This entry records calculated band gap, lattice parameter c and mean nearest-neighbour distance for 7 crystals of space group Pca2_1. All values were obtained with r2SCAN as implemented in VASP.

```
crystal  band gap (eV)  c (Å)  mean nearest-neighbour distance (Å)
WMoC              0.00   5.21                               2.1032
PdPtS4            0.00   5.96                               2.2669
PdPtSe4           0.00   6.22                               2.5238
TiSe2             0.31   6.19                               2.5054
ZrSe2             0.92   6.48                               2.6563
HfSe2             1.13   6.45                               2.6372
ZrS2              1.26   6.18                               2.5398
```

- In most cases, a crystal with a larger lattice parameter c also has a larger mean nearest-neighbour distance.
- Comparing PdPtSe4 with ZrS2 gives a counterexample. The lattice parameter c is larger for PdPtSe4 (6.22 Å against 6.18 Å), while the mean nearest-neighbour distance is smaller (2.5238 Å against 2.5398 Å).
- The mean nearest-neighbour distance ranges from 2.1032 Å for WMoC to 2.6563 Å for ZrSe2.
- Along TiSe2 2.5054 Å, ZrSe2 2.6563 Å, HfSe2 2.6372 Å, where a single element moves down its group, the mean nearest-neighbour distance rises at some steps and falls at others.